**Calculated work function and density of states near the Fermi level for films that contain lead**

This covers 9 films that contain lead. The work function and density of states near the Fermi level in the table were all obtained from PBE calculations in VASP. For the geometries, I used structures that had already been relaxed with PBEsol, a different method.

| crystal | crystal structure | film | work function (eV) | DOS within 0.2 eV of the Fermi level (states/eV per atom) |
|---|---|---|---|---|
| SiGe2Pb(11-20) | R3m | 6.2 Å | 4.62 | 0.55 |
| Fe2RuPb(110) | Heusler | 4.3 Å | 4.24 | 1.02 |
| Ge2SnPb2C(100) | I-4m2 | 6.2 Å | 4.05 | 0.42 |
| PdPb2(101) | I4/mcm | 11.1 Å | 3.98 | 0.48 |
| CdNiSnPb(10-10) | – | 7 Å, Pb at the surface | 3.88 | 0.74 |
| SnPb3(0001) | P6_3/mmc | 11.3 Å | 3.87 | 0.55 |
| AlPb(100) | C2/m | 21.1 Å | 3.83 | 0.47 |
| GaSn2Pb2(100) | P2/c | 12.2 Å | 3.74 | 0.43 |
| NaPb(110) | P4/mmm | 9.5 Å | 3.35 | 0.62 |

As far as this table goes, the density of states near the Fermi level doesn't follow the work function in any consistent way. With 3.88 eV and 3.83 eV, CdNiSnPb(10-10) and AlPb(100) are almost level in work function. Their density of states near the Fermi level is another matter: 0.74 states/eV per atom against 0.47 states/eV per atom. The highest density of states near the Fermi level here belongs to Fe2RuPb(110), at 1.02 states/eV per atom. The lowest density of states near the Fermi level belongs to Ge2SnPb2C(100), at 0.42 states/eV per atom.